Ran 11 crystals that contain molybdenum in UPET with PET-OMat-S. The table lists the resulting maximum zone-centre phonon frequency without LO shift, density and volume per atom. Not computed: mean atomic mass. It is fixed by the formula.

```
crystal,structure,mean atomic mass (u),"max. phonon at Γ, no LO shift (cm⁻¹)",density (g/cm³),volume per atom (Å³)
TiVMoN3,Imm2,39,602.7,6.87,9.541
Cr2Mo4CN,P-3m1,64,646.3,8.35,12.780
CrMoO6,Pmm2,30,1012.9,3.33,15.184
Ta2Nb2MoC5,Imm2,70,637.1,10.47,11.164
Ni2Mo,I4/mmm,71,243.7,9.52,12.409
NiCuRuMo,F-43m,80,213.5,10.02,13.225
MoSiC2,R3m,37,759.6,5.29,11.625
Ga3Mo2,P4/m,80,262.8,8.57,15.535
Ti4Mo2BN,P-3m1,51,643.1,6.21,13.645
RuMoN2,P6_3/mmc,56,554.0,9.30,10.047
Ta2HgMo,Heusler,165,177.2,15.10,18.100
```

- Maximum zone-centre phonon frequency without LO shift and mean atomic mass tend to move in opposite directions here. There are exceptions.
- Cr2Mo4CN and TiVMoN3 go against this. Maximum zone-centre phonon frequency without LO shift: 646.3 cm⁻¹ for Cr2Mo4CN, 602.7 cm⁻¹ for TiVMoN3. Mean atomic mass: 64 u for Cr2Mo4CN, 39 u for TiVMoN3. So Cr2Mo4CN has the higher maximum zone-centre phonon frequency without LO shift but the higher mean atomic mass.
- CrMoO6 has the highest maximum zone-centre phonon frequency without LO shift in the table, 1012.9 cm⁻¹. Ta2HgMo has the lowest, 177.2 cm⁻¹.